We calculated the maximum atomic spin moments of 12 crystals that contain lead with PBE+U in GPAW. The table collects the results. Structural relaxation was carried out beforehand with PBEsol. Unlike the other columns, the mean atomic mass follows directly from the formula.

| crystal | structure | mean atomic mass (u) | max. spin moment of an atom (μB) |
|---|---|---|---|
| ZnCu2PbO4 | P-3m1 | 58 | 0.0 |
| CuWPb2O6 | Fm-3m | 76 | 0.7 |
| VPb2BiO6 | P4/mmm | 77 | 1.0 |
| CaVPbO4 | I4mm | 52 | 1.2 |
| VPb2SbO6 | Amm2 | 68 | 1.7 |
| CdFePb2O4 | Pmmm | 81 | 3.5 |
| CaFePb2O4 | Pmmm | 72 | 3.6 |
| Fe2SnPbO6 | Fm-3m | 53 | 3.8 |
| Ta2FeRuPb4O12 | I4/mmm | 77 | 4.0 |
| TaFePb4O8 | Cmmm | 85 | 4.1 |
| NbFePb2O6 | P4/mmm | 66 | 4.2 |
| TaFePb2O6 | P4/mmm | 75 | 4.2 |

The data show no clear connection between the mean atomic mass and the maximum atomic spin moment. Crystals that contain iron (7 in the table) average 3.9 μB in maximum atomic spin moment, the others 0.9 μB.